For 12 crystals of space group Pm-3m, the volume per atom and formation energy were calculated with SevenNet-0, using SevenNet. The results are given in the table below.

\begin{tabular}{lrr}
\hline
crystal & volume per atom (Å³) & formation energy (eV/atom) \\
\hline
Pb4Se3S & 29.33 & -0.559 \\
Pb4SeS3 & 27.85 & -0.544 \\
Sn4Se3S & 27.11 & -0.424 \\
Sn4SeS3 & 25.73 & -0.403 \\
Y4P3S & 22.47 & -1.787 \\
MgZn3S4 & 17.02 & -0.728 \\
TiPd3Si8 & 16.76 & -0.223 \\
CoMo15 & 15.62 & 0.004 \\
MgMn3Ni8Sn4 & 14.04 & -0.218 \\
CoNi3Si8 & 13.25 & -0.407 \\
Ga3InN4 & 10.91 & 0.071 \\
Fe4N & 10.03 & -0.036 \\
\hline
\end{tabular}

Crystals with a larger volume per atom tend to have a lower formation energy. An exception is found in Pb4SeS3 and Y4P3S: although the volume per atom of Pb4SeS3 is larger (27.85 Å³ against 22.47 Å³), its formation energy is higher than that of Y4P3S (−0.544 eV/atom against −1.787 eV/atom). For the 6 crystals that contain sulfur, the formation energy averages −0.741 eV/atom. The other crystals average −0.135 eV/atom. Of all crystals listed, Ga3InN4 has the highest formation energy (0.071 eV/atom), while Y4P3S has the lowest (−1.787 eV/atom).